Results for point defects in crystals that contain magnesium: maximum gap near the Fermi level, maximum atomic spin moment, change in volume per atom and distance to the site's neighbours

This table covers 13 point defects in crystals that contain magnesium. Their maximum gap near the Fermi level, maximum atomic spin moment, change in volume per atom and distance to the site's neighbours come from PBEsol calculations run in VASP 6.6.1.

| crystal | crystal structure | defect | max. gap near the Fermi level (eV) | max. spin moment of an atom (μB) | change in volume (%) | mean distance to neighbours (Å) |
|---|---|---|---|---|---|---|
| CaMgAsI | Pmm2 | Ge-doped, cell of 32 atoms | 0.516 | 0.27 | 0.015 | 2.71 |
| Mg2ZnCdS4 | Pm | P-doped, cell of 32 atoms | 1.611 | 0.27 | 0.557 | 2.48 |
| BaLi2MgAsPO8 | P3 | 16.7% Hg | 2.224 | 0.36 | 4.261 | 2.40 |
| MgScSe2I | I-4m2 | Mn-doped, cell of 25 atoms | 1.148 | 3.65 | -2.117 | 2.40 |
| Mg7ZnO8 | P2/m | 14.3% Li | 4.007 | 0.18 | -1.296 | 2.14 |
| MgZnO2 | R-3m | N-doped, −3% biaxial strain in the (0001) plane, cell of 28 atoms | 2.360 | 0.33 | 0.457 | 2.08 |
| MgGeO3 | C2/m | 25% In | 2.413 | 0.34 | 4.744 | 2.02 |
| Mg2HfSiO6 | R3 | Ga-doped, cell of 40 atoms | 4.732 | 0.09 | -1.010 | 2.02 |
| MgF2 | rutile | 6.25% O, −2.4% biaxial strain in the (001) plane | 5.005 | 0.71 | 0.350 | 2.01 |
| Mg3Zn4O7 | Cm | 7.14% N | 1.083 | 0.40 | 0.489 | 1.98 |
| Mg3Ti2O7 | Cmc2_1 | 12.5% V | 1.931 | 0.87 | -0.448 | 1.93 |
| Mg2SiGeN4 | P2_1 | Fe-doped, cell of 32 atoms | 0.635 | 2.97 | 1.247 | 1.87 |
| Ba2MgB2O6 | R-3m | 25% Si | 1.984 | 0.17 | 2.428 | 1.62 |

The distance to the site's neighbours ranges from 1.62 Å for Ba2MgB2O6 with 25% Si to 2.71 Å for Ge-doped CaMgAsI. The distance to the site's neighbours and the change in volume per atom vary here without an evident connection. With almost equal distances to the site's neighbours of 2.02 Å and 2.01 Å, the crystals MgGeO3 with 25% In and MgF2 with 6.25% O still differ in change in volume per atom, at 4.744 % and 0.350 %. Split by whether they contain oxygen, the crystals differ in mean distance to the site's neighbours: 2.02 Å for those 8, 2.29 Å for the others.